## Table: Young's modulus, Poisson's ratio and maximum zone-centre phonon frequency without LO shift, crystals that contain nickel

For each of 8 crystals that contain nickel, the Young's modulus, Poisson's ratio and maximum zone-centre phonon frequency without LO shift were calculated with PET-OMat-S, using UPET, and are entered in the table.

```
crystal,structure,Young's modulus (GPa),Poisson's ratio,"max. phonon at Γ, no LO shift (cm⁻¹)"
MnCoNi2B2,Cm,244.25,0.313,519.3
MnCo2Ni4Ru,Pmm2,215.46,0.292,268.9
Zn2Ni3O5,R-3m,198.41,0.317,527.6
Fe3CoNiPt,P4mm,181.09,0.337,256.6
Ti2FeNiO6,R3,166.39,0.332,674.7
Ni3PdSi4,P2_1/m,152.63,0.338,415.2
In2Ni,P4/mmm,80.16,0.319,197.0
CaCoNiSn2,I-4m2,25.05,0.437,230.9
```

MnCoNi2B2 has the highest Young's modulus, at 244.25 GPa. CaCoNiSn2 has the lowest, at 25.05 GPa. The Poisson's ratio broadly runs against the Young's modulus: a higher Young's modulus usually comes with a lower Poisson's ratio. Compare Fe3CoNiPt with In2Ni: Fe3CoNiPt has the higher Young's modulus (181.09 GPa against 80.16 GPa) but the higher Poisson's ratio (0.337 against 0.319).